Films that contain tantalum compared by work function and density of states near the Fermi level

The following table gives calculated values of work function and density of states near the Fermi level for 8 films that contain tantalum. All values were obtained with PBEsol in SIESTA. Relaxation of the crystal structures was carried out in advance with r2SCAN.

| crystal | crystal structure | film | work function (eV) | DOS within 0.2 eV of the Fermi level (states/eV per atom) |
|---|---|---|---|---|
| TaPt3(100) | Pmmn | 9.1 Å | 5.0 | 0.568 |
| TaN(10-10) | P-62m | 7.5 Å | 4.1 | 0.377 |
| TaMo2(100) | Fmmm | 7.9 Å | 3.4 | 1.071 |
| Ta8Au(110) | I4/mmm | 13.6 Å | 4.4 | 0.982 |
| HfTaN2(11-20) | P-6m2 | 7.5 Å | 3.7 | 0.565 |
| TaAsP(010) | C2/m | 8.3 Å | 4.5 | 0.371 |
| TaNb2CN2(110) | I4mm | 4.4 Å | 3.1 | 0.497 |
| TaNi3(001) | Pmmn | 4.5 Å | 4.2 | 0.804 |

The table offers no clear connection between the density of states near the Fermi level of a crystal and its work function. The work function is largest for TaPt3(100), at 5.0 eV, and smallest for TaNb2CN2(110), at 3.1 eV.